Table of formation energies across crystals that contain tin

Using r2SCAN in GPAW, we computed the formation energies of 13 crystals that contain tin. The table summarizes what came out. Note for newcomers: the mean atomic mass column comes from the chemical formula, not from the calculations.

| crystal | formation energy (eV/atom) | mean atomic mass (u) |
|---|---|---|
| Cu4SnP4 (P-43m) | 0.0853 | 55.20 |
| Si3Ge4Sn3C2 (Pmm2) | 0.4127 | 62.91 |
| LiMgPdSn (F-43m) | -0.5926 | 64.09 |
| Hf2TiSnPb4O12 (I4mm) | -2.4011 | 77.22 |
| Si3Ge5SnPb (P1) | 0.0881 | 77.33 |
| Sn4SeS3 (Pmmm) | -0.4005 | 81.25 |
| CdSnSeS (R3m) | -0.5303 | 85.54 |
| TaGeSnC (Pmm2) | 0.5308 | 96.08 |
| Si2GeSnTe8 (P3) | 0.2042 | 105.69 |
| Ni2AuSn (F-43m) | 0.1099 | 108.27 |
| Ge3Sn2Pb4C3 (P3m1) | 0.8158 | 110.01 |
| Sn3Te2Se (I4/mmm) | -0.2855 | 115.05 |
| Sn2Pb3Se5 (C2/m) | -0.5619 | 125.39 |

There is no clear connection here between formation energy and mean atomic mass. The 3 crystals that contain carbon have a mean formation energy of 0.5864 eV/atom. The others average -0.4284 eV/atom.